## The density, band gap and volume per atom of crystals of four elements

This table brings together 10 crystals of four elements and their density, band gap and volume per atom. The numbers come from r2SCAN+D3(BJ)-ATM calculations run in the unnamed plane-wave code. Unlike the other columns, the mean atomic mass needs no calculation: it comes straight from the formula.

```json
[
  {"crystal": "HfWCN (P3m1)", "density (g/cm³)": 14.5, "band gap (eV)": 0.00, "volume per atom (Å³)": 11.12, "mean atomic mass (u)": 97},
  {"crystal": "Cu3Au4PdSn4 (C2/m)", "density (g/cm³)": 11.9, "band gap (eV)": 0.00, "volume per atom (Å³)": 18.08, "mean atomic mass (u)": 130},
  {"crystal": "YGa6InN8 (C2/m)", "density (g/cm³)": 7.2, "band gap (eV)": 0.15, "volume per atom (Å³)": 10.57, "mean atomic mass (u)": 46},
  {"crystal": "Sr2CaHf3O9 (P4/mmm)", "density (g/cm³)": 7.2, "band gap (eV)": 4.35, "volume per atom (Å³)": 13.77, "mean atomic mass (u)": 60},
  {"crystal": "Cd2AgCCl (P4mm)", "density (g/cm³)": 6.9, "band gap (eV)": 1.30, "volume per atom (Å³)": 18.28, "mean atomic mass (u)": 76},
  {"crystal": "GaInBiAs (R3m)", "density (g/cm³)": 6.5, "band gap (eV)": 0.00, "volume per atom (Å³)": 29.81, "mean atomic mass (u)": 117},
  {"crystal": "KLaZr2O6 (P4/mmm)", "density (g/cm³)": 5.4, "band gap (eV)": 3.62, "volume per atom (Å³)": 14.03, "mean atomic mass (u)": 46},
  {"crystal": "Nb2PdSe2S4 (C2/m)", "density (g/cm³)": 5.2, "band gap (eV)": 0.00, "volume per atom (Å³)": 20.41, "mean atomic mass (u)": 64},
  {"crystal": "Ga4SbAs2P (Amm2)", "density (g/cm³)": 5.2, "band gap (eV)": 0.23, "volume per atom (Å³)": 23.33, "mean atomic mass (u)": 73},
  {"crystal": "MgCdSi2P4 (I-4)", "density (g/cm³)": 3.2, "band gap (eV)": 1.70, "volume per atom (Å³)": 20.80, "mean atomic mass (u)": 40}
]
```

If we split the table, the 3 crystals that contain gallium come to a mean band gap of 0.13 eV, against 1.57 eV for all others. As a rule of thumb, the mean atomic mass tends to be lower where the band gap is larger. There are exceptions. Not all crystals follow this pattern. The band gap is larger for Sr2CaHf3O9 (4.35 eV) than for MgCdSi2P4 (1.70 eV), whereas the mean atomic mass of Sr2CaHf3O9 (60 u) is higher than that of MgCdSi2P4 (40 u). Keep in mind that these calculations say nothing about whether every crystal here can be made, and some are known only on paper.